We consider 15 crystals of space group P6_3mc. Their density and mean nearest-neighbour distance were computed in UPET at the PET-OMat-S level and are listed below. The column for mean atomic mass is taken from the formula alone, not from the calculations.

| crystal | mean atomic mass (u) | density (g/cm³) | mean nearest-neighbour distance (Å) |
|---|---|---|---|
| ZrTiRe4 | 147.3 | 14.4 | 2.7319 |
| TiVWC | 73.7 | 9.2 | 2.2938 |
| AgGeN | 64.8 | 7.3 | 2.2452 |
| TaAlC2 | 58.0 | 7.3 | 2.0344 |
| In2BN3 | 47.1 | 6.2 | 1.8697 |
| AlIn3N4 | 53.4 | 6.1 | 2.0065 |
| Zn2CdO3 | 48.5 | 5.8 | 2.0266 |
| Zn2CdTe3 | 104.3 | 5.5 | 2.7083 |
| Zn2CdSe3 | 80.0 | 5.2 | 2.5164 |
| AlGa2As3 | 65.2 | 4.6 | 2.4852 |
| CaGe2 | 61.8 | 4.3 | 2.7174 |
| Cs6ZnSe4 | 107.2 | 4.2 | 3.1487 |
| CdHSCl | 45.2 | 3.3 | 2.0405 |
| SiC3 | 16.0 | 3.2 | 1.6547 |
| Na6ZnSe3S | 42.9 | 2.9 | 2.6783 |

Crystals with a larger mean nearest-neighbour distance tend to have a higher mean atomic mass as well. The rule is not strict. Not every pair follows this. Na6ZnSe3S has a mean nearest-neighbour distance of 2.6783 Å, and TaAlC2 one of 2.0344 Å. The mean atomic mass of Na6ZnSe3S is lower, however, at 42.9 u compared with 58.0 u. Of all entries, Cs6ZnSe4 has the largest mean nearest-neighbour distance (3.1487 Å). At the other end stands SiC3, with 1.6547 Å. Take ZrTiRe4, with a mean nearest-neighbour distance of 2.7319 Å, and CaGe2, with 2.7174 Å. The two are close. The mean atomic mass, at 147.3 u and 61.8 u, is not.